This table covers 17 films with (10-11) faces. Its columns give the mean nearest-neighbour distance and surface energy, computed with PET-OMat-S using UPET 0.3.1.

```
crystal          crystal structure    film  mean nearest-neighbour distance (Å)  surface energy (J/m²)
BaMg2Sb2(10-11)              P-3m1  11.2 Å                                2.947                    0.6
SrZn2Sb2(10-11)              P-3m1  13.8 Å                                2.821                    0.4
Ir3W(10-11)               P6_3/mmc  12.9 Å                                2.671                    3.1
Rh(10-11)                      hcp  12.3 Å                                2.670                    2.1
PdIr(10-11)                   R-3m   7.1 Å                                2.661                    1.9
Ta6Al7(10-11)                 R-3m   8.7 Å                                2.655                    1.9
CaSi2(10-11)                  R-3m   9.7 Å                                2.601                    0.9
Ta6V7(10-11)                  R-3m  12.8 Å                                2.592                    2.6
Cu3Pd2(10-11)                 R-3m   9.3 Å                                2.525                    1.5
Ru(10-11)                      hcp   4.1 Å                                2.495                    2.8
CoRh(10-11)                   R-3m   9.0 Å                                2.490                    2.1
Co6Ir(10-11)                   R-3   4.2 Å                                2.384                    2.6
Al2S3(10-11)                  R-3c   5.0 Å                                2.248                    0.3
Ni3S2(10-11)                   R32   4.1 Å                                2.205                    0.8
Hf2SeN2(10-11)               P-3m1   5.6 Å                                2.166                    1.7
MgZn2N2(10-11)               P-3m1   5.1 Å                                2.086                    0.9
MoB2(10-11)                 P6/mmm   6.1 Å                                1.901                    1.0
```

In the table, Ir3W(10-11) has the highest surface energy. That value is 3.1 J/m². At the other end sits Al2S3(10-11), with 0.3 J/m². For these crystals, the mean nearest-neighbour distance and the surface energy show no clear link. Take the 3 crystals that contain iridium as one group. Their surface energy averages 2.5 J/m². Everything else averages 1.4 J/m².